# Worked example: lattice parameter c, lattice parameter b and shear modulus of crystals of space group P2_1 that contain germanium

Using PBEsol as implemented in the unnamed code, the lattice parameter c, lattice parameter b and shear modulus were calculated for 6 crystals of space group P2_1 that contain germanium. The results are shown below.

| crystal | c (Å) | b (Å) | shear modulus (GPa) |
|---|---|---|---|
| GeSn | 7.458 | 6.35 | 28.18 |
| Mg2SiGeN4 | 6.553 | 5.07 | 93.14 |
| SiGe | 5.790 | 6.82 | 53.84 |
| SiGeN2O | 5.387 | 4.99 | 74.50 |
| Re2SiGe | 4.826 | 4.82 | 94.11 |
| Ru2SiGe | 4.769 | 4.76 | 99.78 |

Crystals with a higher shear modulus mostly have a smaller lattice parameter b. Not every pair follows this. Although Mg2SiGeN4 has a higher shear modulus than SiGeN2O (93.14 GPa against 74.50 GPa), its lattice parameter b is larger (5.07 Å against 4.99 Å). The shear modulus ranges from 28.18 GPa for GeSn up to 99.78 GPa for Ru2SiGe.